# Crystals with the rock-salt structure compared by density of states near the Fermi level and maximum zone-centre phonon frequency without LO shift

Here we compare density of states near the Fermi level and maximum zone-centre phonon frequency without LO shift for 8 crystals with the rock-salt structure. The values come from calculations with RPBE, run in SIESTA.

```
crystal  DOS within 0.2 eV of the Fermi level (states/eV per atom)  max. phonon at Γ, no LO shift (cm⁻¹)
InS                                                           0.53                                105.08
TiN                                                           0.44                                492.28
NbC                                                           0.38                                512.41
ZrN                                                           0.34                                464.75
TaC                                                           0.32                                530.11
HfN                                                           0.31                                458.74
TiC                                                           0.15                                496.06
HfC                                                           0.14                                417.82
```

TaC has the highest maximum zone-centre phonon frequency without LO shift in the table, at 530.11 cm⁻¹. InS has the lowest maximum zone-centre phonon frequency without LO shift, at 105.08 cm⁻¹. Knowing the maximum zone-centre phonon frequency without LO shift of a crystal here does not help predict its density of states near the Fermi level.